Using VASP at the PBE level, we obtained the formation energy, volume per atom and net spin moment per atom outside the frozen 4f shells of 9 crystals that contain manganese, as listed below. The column of mean atomic masses follows from the composition alone and required no calculation.

```
crystal              formation energy (eV/atom)  volume per atom (Å³)  net moment per atom, without frozen 4f (μB)  mean atomic mass (u)
Ho11Mn4Pb9 (Cmmm)                        -0.237                 25.64                                        0.447                   162
Er3Y5Mn2Pt2 (I-4m2)                      -0.392                 25.60                                        0.000                   121
Tm12Mn5Sb (Immm)                         -0.083                 23.98                                        0.405                   135
Pr2Mn3Sn5 (Ibam)                         -0.246                 23.01                                        0.184                   104
Nd3MnGa10 (Pmmm)                         -0.476                 20.47                                        0.000                    85
Er6Mn22Al (Fm-3m)                        -0.014                 14.80                                        0.530                    77
ErMn6Ge6 (P6/mmm)                        -0.312                 14.49                                        0.000                    72
PrMn3NiC (P6/mmm)                        -0.013                 13.58                                        1.162                    63
Ho4Mn3B6 (R-3m)                          -0.382                 13.30                                        0.096                    68
```

There is a clear tendency for the net spin moment per atom outside the frozen 4f shells to be larger in crystals whose formation energy is higher. One departure from this trend involves Tm12Mn5Sb and Ho11Mn4Pb9: although the formation energy of Tm12Mn5Sb is higher (-0.083 eV/atom versus -0.237 eV/atom), its net spin moment per atom outside the frozen 4f shells, 0.405 μB, is smaller than that of Ho11Mn4Pb9, 0.447 μB. PrMn3NiC shows the highest formation energy in the set, -0.013 eV/atom, and Nd3MnGa10 the lowest, -0.476 eV/atom.